Here we have 13 films with (111) faces. Their work function and density of states near the Fermi level were computed with PBEsol, using VASP 6.6.1.

```
crystal	crystal structure	film	work function (eV)	DOS within 0.2 eV of the Fermi level (states/eV per atom)
Pd(111)	–	13 Å, Pd at the surface	5.35	2.2
AcLaSc2(111)	–	9 Å, Sc at the surface	3.14	2.0
CoCu2(111)	fluorite	6.3 Å	4.44	1.9
PdRu3(111)	Cu3Au type	8.7 Å	5.16	1.5
Zr3Cd(111)	–	8 Å, Cd at the surface	4.07	1.5
Fe3Ni(111)	–	8 Å, Fe at the surface	5.07	1.3
Rb2OsBr6(111)	Fm-3m	17.9 Å	5.05	0.6
CoSi2(111)	fluorite	6.1 Å	5.21	0.5
W(111)	bcc	10.9 Å	4.23	0.5
Cd(111)	–	13 Å, Cd at the surface	4.10	0.4
LaPd3(111)	Cu3Au type	4.8 Å	3.44	0.3
NiSi2(111)	fluorite	12.4 Å	4.56	0.3
Cu(111)	fcc	12.3 Å	4.97	0.3
```

There is no obvious pattern linking the work function to the density of states near the Fermi level in these results. At one end of the work function range we find Pd(111) with 5.35 eV, and at the other end AcLaSc2(111) with 3.14 eV.